For 15 crystals that contain caesium, the band gaps were obtained from PBE calculations carried out with FLEUR, and the results are collected in the following table. The mean atomic mass is obtained from the formula, not from the computational results.

```
crystal              mean atomic mass (u)  band gap (eV)
Cs2NaInF6 (Fm-3m)                   51.76            5.3
CsCuI3 (P6_3/mmc)                  115.43            0.0
Cs2TiCl6 (Fm-3m)                    58.49            2.3
CsCdIF2 (Pmmm)                      82.04            2.2
Cs2PtCl6 (Fm-3m)                    74.84            2.0
CsBaSb4 (Pm)                       126.21            0.0
CsAg3O2 (P-3m1)                     81.42            1.4
CsSnI3 (P4/mbm)                    126.46            0.6
CsYAg8 (C2/m)                      108.48            0.0
Cs2SnPbCl6 (P4/mmm)                 80.44            1.5
Cs2MoCl6 (Fm-3m)                    63.83            0.0
Cs2SnF6 (P-3m1)                     55.39            5.4
CsRbZrCl6 (F-43m)                   58.03            3.7
CsHf2InO6 (P4/mmm)                  70.07            0.2
CsTlCl3 (Fm-3m)                     88.73            1.0
```

- A larger band gap is usually accompanied by a lower mean atomic mass in this table.
- An exception is CsCdIF2 compared with Cs2MoCl6. Its band gap is larger: 2.2 eV versus 0.0 eV. Its mean atomic mass is higher: 82.04 u versus 63.83 u.
- Similarly, whereas CsAg3O2 has a larger band gap than CsHf2InO6 (1.4 eV and 0.2 eV respectively), the mean atomic mass of CsAg3O2 is higher than that of CsHf2InO6, with values of 81.42 u and 70.07 u.
- A mean band gap of 4.3 eV is found for the 3 entries that contain fluorine, against 1.1 eV for the rest of the table.